The table lists the work function, mean nearest-neighbour distance and maximum atomic spin moment of 12 films that contain iron, calculated with PBE in VASP.

| crystal | crystal structure | film | work function (eV) | mean nearest-neighbour distance (Å) | max. spin moment of an atom (μB) |
|---|---|---|---|---|---|
| MnFe4(111) | – | 8 Å, Mn at the surface | 3.652 | 2.43 | 3.9 |
| MnFeNi(110) | – | 8 Å, Fe at the surface | 4.439 | 2.45 | 3.8 |
| FePd3(111) | Cu3Au type | 9.0 Å | 4.956 | 2.64 | 3.3 |
| Fe2NiNO(110) | I4mm | 4.0 Å | 4.403 | 1.91 | 3.3 |
| FeRh(110) | – | 11 Å, Fe at the surface | 4.763 | 2.57 | 3.2 |
| Fe2Au7(111) | – | 9 Å, Fe at the surface | 5.014 | 2.65 | 3.2 |
| FePd(11-20) | WC type | 8.2 Å | 4.415 | 2.54 | 3.1 |
| ZnFeNi2(110) | – | 8 Å, Fe at the surface | 4.614 | 2.47 | 3.1 |
| FeNi2(100) | I4/mmm | 3.8 Å | 4.306 | 2.38 | 2.9 |
| Fe3Pd(010) | Cmmm | 8.4 Å | 4.662 | 2.50 | 2.9 |
| ZrFe(0001) | – | 8 Å, Fe at the surface | 4.239 | 2.58 | 2.5 |
| Al2Fe5B3(001) | – | 7 Å, Al at the surface | 4.040 | 2.04 | 1.8 |

As a rule, though with exceptions, the crystals with a larger mean nearest-neighbour distance also have a larger work function. ZrFe(0001) and MnFeNi(110) run against this tendency: ZrFe(0001) has the larger mean nearest-neighbour distance (2.58 Å against 2.45 Å), yet its work function is smaller (4.239 eV against 4.439 eV). Fe2Au7(111) shows the largest work function, 5.014 eV, while MnFe4(111) shows the smallest work function, 3.652 eV.